The table lists the formation energy and longitudinal speed of sound of 10 crystals that contain mercury, calculated with PET-OMAD-S in UPET 0.3.1.

| crystal | formation energy (eV/atom) | longitudinal speed of sound (km/s) |
|---|---|---|
| MgCdHgSe3 (P3m1) | -0.65 | 3.4 |
| Cd6HgTe6Se (Cm) | -0.36 | 3.1 |
| Mg3Cd5Hg2Se8S2 (Pm) | -0.70 | 3.6 |
| CdHg3S4 (Cm) | -0.30 | 3.3 |
| Mg3Zn2HgSe2S4 (Cm) | -0.95 | 4.2 |
| SrHg2As2 (P-3m1) | -0.45 | 3.0 |
| LuHg (CsCl type) | -0.57 | 2.9 |
| Hg5TeSe4 (I-4m2) | -0.18 | 2.8 |
| MgHgTe2 (P3m1) | -0.47 | 3.0 |
| MgZn3HgS5 (R3m) | -0.79 | 4.6 |

In most cases, a higher formation energy was accompanied by a lower longitudinal speed of sound. An exception was CdHg3S4, whose formation energy of -0.30 eV/atom exceeded the -0.57 eV/atom of LuHg, while its longitudinal speed of sound of 3.3 km/s was higher than the 2.9 km/s of LuHg. The mean formation energy was -0.71 eV/atom among the 5 crystals that contain magnesium and -0.37 eV/atom among those that did not.